### Calculated values for films with (110) faces: density of states near the Fermi level and work function

Collected below are the density of states near the Fermi level and work function of 7 films with (110) faces, obtained from rMS-RPBEl calculations carried out with VASP. Relaxation of the crystal structures had been carried out with r2SCAN before the present calculations.

```
crystal        crystal structure    film  DOS within 0.2 eV of the Fermi level (states/eV per atom)  work function (eV)
Nb8In(110)                I4/mmm  20.8 Å                                                      1.101                 4.4
Ta8Au(110)                I4/mmm  20.4 Å                                                      0.912                 4.7
Mn2Al(110)                I4/mmm   9.7 Å                                                      0.827                 4.7
TiSi2(110)                  Fddd   8.2 Å                                                      0.539                 3.8
Ag4TeSe5(110)               I4/m  12.3 Å                                                      0.487                 4.7
VO2(110)                  rutile  12.8 Å                                                      0.279                 5.4
FeSi(110)              CsCl type  17.4 Å                                                      0.246                 4.8
```

Within this set, Nb8In(110) shows the highest density of states near the Fermi level and FeSi(110) the lowest. Broadly speaking, density of states near the Fermi level and work function move in opposite directions: the crystals whose density of states near the Fermi level is higher mostly show a smaller work function. The tendency is not without exceptions. Thus Ta8Au(110) has a higher density of states near the Fermi level than TiSi2(110) (0.912 states/eV per atom against 0.539 states/eV per atom), yet its work function is larger: 4.7 eV compared with 3.8 eV.